### Maximum atomic spin moment and maximum gap near the Fermi level of point defects in crystals that contain tin

For 17 point defects in crystals that contain tin, we calculated the maximum atomic spin moment and maximum gap near the Fermi level. The calculations used PBEsol and were carried out in the unnamed plane-wave code.

```
crystal,crystal structure,defect,max. spin moment of an atom (μB),max. gap near the Fermi level (eV)
CuSnF6,P-1,"In-doped, cell of 32 atoms",0.876,2.0
Si2SnO6,C2,"V-doped, cell of 36 atoms",0.693,3.3
Ge2SnO6,C2/c,"V-doped, cell of 36 atoms",0.692,2.4
SnO2,I4_1/amd,"N-doped, cell of 30 atoms",0.682,1.1
HfSn3O8,C222,"Sn vacancy (site 2 of 2), cell of 35 atoms",0.566,2.2
Ga4SiSnO10,Amm2,5% N,0.531,1.2
Si2Ge3SnN8,R3m,"Ge vacancy, cell of 27 atoms",0.503,1.0
SiGe3Sn2N8,R3m,"Sn vacancy (6-fold site), cell of 27 atoms",0.484,0.6
HfSnO4,P-42_1m,"Hf vacancy, cell of 47 atoms",0.481,2.5
Al4SnO8,C2/m,"Al vacancy (4-fold site), cell of 38 atoms",0.446,3.0
SiGeSnN4,Pm,6.25% C,0.407,0.7
Nb2FePtSn2,I-42d,"Tl-doped, cell of 24 atoms",0.361,0.4
Al2Cd3SnO8,Cm,"Cd vacancy (site 2 of 3), cell of 27 atoms",0.258,0.9
MgSnO3,R-3,25% Al,0.154,3.0
Ti2SnO6,C2,"Sb-doped, cell of 36 atoms",0.148,2.2
Cu2ZnSnS4,Pmn2_1,"Cl-doped, cell of 32 atoms",0.138,0.6
ZnSnF6,R-3,"Ga-doped, cell of 32 atoms",0.094,3.8
```

Of all the crystals here, In-doped CuSnF6 has the largest maximum atomic spin moment, at 0.876 μB. Ga-doped ZnSnF6 has the smallest, at 0.094 μB. For this set of crystals, the maximum atomic spin moment does not track the maximum gap near the Fermi level.